The table below lists the band gap and density of 11 crystals that contain caesium, calculated with PBE in SIESTA 5.4.2. Measured band gaps are usually larger than those from PBE.

| crystal | band gap (eV) | density (g/cm³) |
|---|---|---|
| Cs2CdPbBr6 (P4/mmm) | 1.43 | 4.51 |
| Cs4BaBr6 (R-3c) | 4.38 | 3.66 |
| CsI (rock salt) | 3.98 | 3.67 |
| CsNa2BO3 (Pmmn) | 3.31 | 3.79 |
| CsMn2P2 (I4/mmm) | 0.00 | 4.70 |
| CsHfCuN2 (P-4m2) | 0.41 | 6.76 |
| Cs2AuF4 (I4/mmm) | 0.00 | 5.65 |
| CsInI2 (P-3m1) | 2.45 | 4.06 |
| Cs3RbCl4 (I4/mmm) | 5.27 | 3.82 |
| Cs2BrCl (P4/mmm) | 4.62 | 4.08 |
| Cs3RbCl4 (P4/mmm) | 5.25 | 3.83 |

Density ranges from 3.66 g/cm³ for Cs4BaBr6 up to 6.76 g/cm³ for CsHfCuN2. By and large, band gap decreases as density increases across these crystals.

Compare Cs3RbCl4 (I4/mmm) with Cs4BaBr6. The density of Cs3RbCl4 (I4/mmm) is higher (3.82 g/cm³ against 3.66 g/cm³), yet its band gap (5.27 eV) is larger than that of Cs4BaBr6 (4.38 eV). Close in density (4.06 g/cm³ vs. 4.08 g/cm³), CsInI2 and Cs2BrCl still differ clearly in band gap: 2.45 eV against 4.62 eV.